### Computed electron affinity, surface energy, ionisation energy and band gap of films that contain oxygen

The table lists 9 films that contain oxygen together with their electron affinity, surface energy, ionisation energy and band gap, calculated with LDA in VASP 6.6.1.

```
crystal         crystal structure    film  electron affinity (eV)  surface energy (J/m²)  ionisation energy (eV)  band gap (eV)
SiO2(001)                P4_32_12  12.0 Å                   4.456                   2.29                   8.157            3.7
HfTiO4(100)               P-42_1m   4.7 Å                   4.434                   1.27                   8.099            3.7
ZrTiO4(010)                    Pc   9.8 Å                   4.325                   1.20                   7.903            3.6
ScAlO3(11-20)                 R-3   7.5 Å                   3.164                   1.82                   6.609            3.4
TiZnMoO6(010)                  Cm   3.7 Å                   4.787                   0.68                   7.604            2.8
TiO2(010)                    Pbcn  10.9 Å                   4.821                   1.26                   7.434            2.6
MgZn3O4(11-20)               P3m1   8.0 Å                   4.391                   1.35                   6.076            1.7
GaInO3(10-10)            P6_3/mmc   5.7 Å                   5.198                   1.09                   6.638            1.4
CdO(10-10)               wurtzite   9.3 Å                   5.620                   0.97                   5.926            0.3
```

Although the ionisation energy of ScAlO3(11-20) (6.609 eV) is close to that of GaInO3(10-10) (6.638 eV), their band gap differs markedly: 3.4 eV against 1.4 eV. The ionisation energy and the band gap tend to rise together across the table. Of TiO2(010) and ScAlO3(11-20), it is TiO2(010) that has the higher ionisation energy (7.434 eV, against 6.609 eV for ScAlO3(11-20)). Its band gap, however, is smaller: 2.6 eV against 3.4 eV. Of the crystals listed, 4 contain titanium. Their mean band gap is 3.2 eV, while that of the others is 2.1 eV.